The table below lists the maximum atomic spin moment and maximum gap near the Fermi level of 9 point defects in crystals that contain titanium, as calculated with r2SCAN in the unnamed code. Before these calculations, the structures had been relaxed using PBEsol.

\begin{tabular}{lrrrr}
\hline
crystal & crystal structure & defect & max. spin moment of an atom (μB) & max. gap near the Fermi level (eV) \\
\hline
Ti2FeCuO6 & R3 & Cu vacancy, cell of 39 atoms & 3.847 & 0.316 \\
Ca2Ti2MnO8 & C2/m & F interstitial, cell of 27 atoms & 2.324 & 2.204 \\
TiNi4SiO8 & F-43m & Sb-doped, cell of 28 atoms & 1.626 & 1.364 \\
BaSrTi2O6 & Pmm2 & Ti vacancy, cell of 29 atoms & 0.668 & 1.845 \\
TiO2 & I4\_1/amd & Ti vacancy, cell of 29 atoms & 0.540 & 2.222 \\
TiC & zinc blende & Ti interstitial, cell of 55 atoms & 0.416 & 0.219 \\
K2TiF6 & P-3m1 & F vacancy, cell of 26 atoms & 0.383 & 5.369 \\
HfTiCo2Sb2 & R3m & Hf-on-Sb antisite (4-fold site), cell of 24 atoms & 0.192 & 0.534 \\
Ti2Pt2SiGe & P-4m2 & Ti vacancy (site 1 of 2), −0.75\% biaxial strain in the (001) plane, cell of 47 atoms & 0.113 & 0.368 \\
\hline
\end{tabular}

Of the crystals in the table, the Cu vacancy in Ti2FeCuO6 had the largest maximum atomic spin moment, at 3.847 μB, and the Ti vacancy in Ti2Pt2SiGe the smallest, at 0.113 μB. No clear relation between the maximum atomic spin moment and the maximum gap near the Fermi level was apparent in this table. The 5 crystals that contain oxygen had a mean maximum atomic spin moment of 1.801 μB, compared with 0.276 μB for the others.